For 9 crystals of four elements, the minimum direct gaps were calculated with LAK using VASP. The results are given below. No calculation is involved in the mean atomic mass, which is determined by the formula.

```
crystal	minimum direct gap (eV)	mean atomic mass (u)
CaHf2PbO6 (Pmm2)	3.908	70.03
YScInN3 (P3m1)	2.577	48.45
NaLaZr2O6 (I-42m)	4.316	44.03
BaZr2PbO6 (Pmm2)	4.167	62.30
ZrTi2Pb3O9 (Pmm2)	2.917	63.50
Sr2TiBr2N2 (I4/mmm)	0.731	58.70
Ba2YTaO6 (Fm-3m)	4.121	64.05
BaSrW2O8 (I-4)	4.977	60.05
Cs2Al2SO3 (R-3m)	4.411	49.98
```

The largest minimum direct gap in the table belongs to BaSrW2O8, at 4.977 eV. The smallest minimum direct gap belongs to Sr2TiBr2N2, at 0.731 eV. No consistent relation between the minimum direct gap and the mean atomic mass is apparent here. Averaged over the 3 crystals that contain barium, the minimum direct gap is 4.422 eV, against 3.143 eV for the rest.